## Mean nearest-neighbour distance, Debye temperature and density of crystals of three elements from calculation

Using LAMMPS 22 Jul 2025 with EAM, the mean nearest-neighbour distance, Debye temperature and density were calculated for 10 crystals of three elements, and the table below presents them side by side.

```
crystal,mean nearest-neighbour distance (Å),elastic Debye temperature (K),density (g/cm³)
Al8CoNi3 (Pm-3m),2.428,386.65,4.184
FeNiPt (P3m1),2.514,268.18,14.126
Fe2CoNi (I4/mmm),2.514,346.62,8.374
Fe2CoCu (I4/mmm),2.527,326.02,8.306
CoNi2Pd (C2/m),2.534,353.93,9.675
NiCu2Ag (P4mm),2.575,253.06,9.138
FeNi2Pd (P4/mmm),2.585,340.62,9.473
Ni2PdPt (I4/mmm),2.598,290.57,13.624
Ni2Cu3Au3 (P2/m),2.612,211.10,13.708
AgAu2Pt3 (C2),2.787,203.67,19.260
```

On the whole, the Debye temperature and the mean nearest-neighbour distance move in opposite directions: where the Debye temperature is higher, the mean nearest-neighbour distance is mostly smaller, with some exceptions. FeNi2Pd and FeNiPt run against this tendency. FeNi2Pd has the higher Debye temperature (340.62 K against 268.18 K), while its mean nearest-neighbour distance of 2.585 Å is larger than the 2.514 Å of FeNiPt. A mean Debye temperature of 353.31 K is found for the 4 crystals that contain cobalt, against 261.20 K for all the rest.